The table lists the density of states near the Fermi level and work function of 14 films with (100) faces, calculated with PBEsol in SIESTA. Before the calculations, each structure was relaxed using PBE.

```
crystal         crystal structure                    film  DOS within 0.2 eV of the Fermi level (states/eV per atom)  work function (eV)
Ti5C2N3(100)                 C2/m                   4.4 Å                                                       0.75                4.06
ZrNiGe2(100)               Pmn2_1                   7.9 Å                                                       0.54                3.99
MnFe6(100)                   C2/m                   8.9 Å                                                       1.10                3.92
NiPtSi2(100)               Pmn2_1                   5.3 Å                                                       0.47                4.59
Nb2Mo3(100)                  C2/m                  19.6 Å                                                       0.64                3.75
GaBi(100)                  P4/nmm                  11.7 Å                                                       0.45                4.05
Sr2CuO3(100)                 Immm                   3.6 Å                                                       0.44                0.67
LaNiBN(100)                P4/nmm                   7.5 Å                                                       0.51                2.68
TiAu3(100)                 I4/mmm                   8.5 Å                                                       0.72                4.74
GaSb(100)                   I-4m2                   8.3 Å                                                       0.38                4.41
TaWN2(100)                   Imm2                   4.4 Å                                                       0.88                3.87
Ta2Al3Ni3(100)                  –  8 Å, Ni at the surface                                                       0.93                4.11
Pt2SiGe(100)                 Pmma                   5.0 Å                                                       0.17                4.90
Fe2Ni3(100)                  C2/m                  10.8 Å                                                       1.07                4.24
```

Of all entries, MnFe6(100) has the highest density of states near the Fermi level (1.10 states/eV per atom) and Pt2SiGe(100) the lowest density of states near the Fermi level (0.17 states/eV per atom). Knowing the density of states near the Fermi level of a crystal in this table tells little about its work function.